### Crystals that contain oxygen and their calculated maximum atomic spin moments

For 8 crystals that contain oxygen, the maximum atomic spin moments were obtained from PW91 calculations carried out in PySCF, and the results are compiled below. Structural relaxation was performed separately, using PBE, before the properties were computed. The values of the mean atomic mass are derived from the composition alone and are not results of the calculations.

| crystal | max. spin moment of an atom (μB) | mean atomic mass (u) |
|---|---|---|
| VCrO4 (Cmcm) | 2.9 | 27.8 |
| Sr2FePtO6 (P4/mmm) | 3.3 | 52.2 |
| NdO (rock salt) | 3.7 | 80.1 |
| EuTiO3 (cubic perovskite) | 6.9 | 49.6 |
| LaGdSO2 (P3m1) | 7.0 | 72.0 |
| LaGdTeO2 (P3m1) | 7.0 | 91.2 |
| Eu3GaO (Pm-3m) | 7.2 | 108.3 |
| Eu3FeO (Pm-3m) | 7.3 | 105.5 |

As a general tendency, crystals whose mean atomic mass is higher also have a larger maximum atomic spin moment. An exception is provided by Sr2FePtO6 and EuTiO3: Sr2FePtO6 has the higher mean atomic mass (52.2 u against 49.6 u), yet its maximum atomic spin moment is smaller (3.3 μB against 6.9 μB).